## Sheets that contain cadmium: calculated electron affinity, effective electron mass, ionisation energy and band gap

The table lists the electron affinity, effective electron mass, ionisation energy and band gap of 6 sheets that contain cadmium, as calculated with r2SCAN+D3(BJ) in GPAW.

| crystal | form | electron affinity (eV) | electron mass (mₑ) | ionisation energy (eV) | band gap (eV) |
|---|---|---|---|---|---|
| CdI2 | 2 layers | 3.806 | 0.5 | 6.62 | 2.8 |
| MgCd2Cl6 | 3 layers | 3.712 | 0.4 | 8.29 | 4.6 |
| ZnCdBr2Cl2 | single layer | 3.346 | 0.4 | 7.57 | 4.2 |
| Cd2I3Cl | 3 layers | 4.154 | 0.4 | 6.63 | 2.5 |
| CdCl2 | 5 layers | 4.017 | 0.4 | 8.29 | 4.3 |
| CdH2O2 | 2 layers | 1.962 | 0.4 | 4.57 | 2.6 |

As a general tendency, the band gap is larger where the ionisation energy is higher. An exception is found in Cd2I3Cl and CdI2: although the ionisation energy of Cd2I3Cl is higher (6.63 eV against 6.62 eV), its band gap is smaller than that of CdI2 (2.5 eV against 2.8 eV).